# Computed static permittivity, density and electronic permittivity for crystals of space group Pmn2_1

The table below lists the static permittivity, density and electronic permittivity of 10 crystals of space group Pmn2_1, all of which were calculated with r2SCAN in the unnamed code.

```
crystal,static relative permittivity,density (g/cm³),electronic relative permittivity
Li3PO4,5.33,2.51,2.44
Ca2Cl3F,9.33,2.67,2.91
Li3VO4,6.51,2.69,3.06
LiAgCl2,5.49,3.32,2.96
AlHO2,9.26,3.53,3.01
ZnCu2SiS4,8.79,4.04,6.70
Cu3PS4,9.94,4.24,8.65
Ga2AsP,12.37,4.75,10.36
InHO2,10.31,6.12,3.85
LuHO2,11.63,7.94,3.49
```

The density of LuHO2, 7.94 g/cm³, is the highest in the set, whereas that of Li3PO4, 2.51 g/cm³, is the lowest. On the whole, the density is higher where the static permittivity is higher, even if not every pair of crystals follows this pattern. An exception to the trend appears when Ca2Cl3F is compared with LiAgCl2. The static permittivity of Ca2Cl3F, 9.33, is higher than that of LiAgCl2, 5.49, and still its density is lower, 2.67 g/cm³ against 3.32 g/cm³. Splitting the table into the 3 crystals that contain hydrogen and the rest, we obtain mean density values of 5.86 g/cm³ and 3.46 g/cm³, respectively.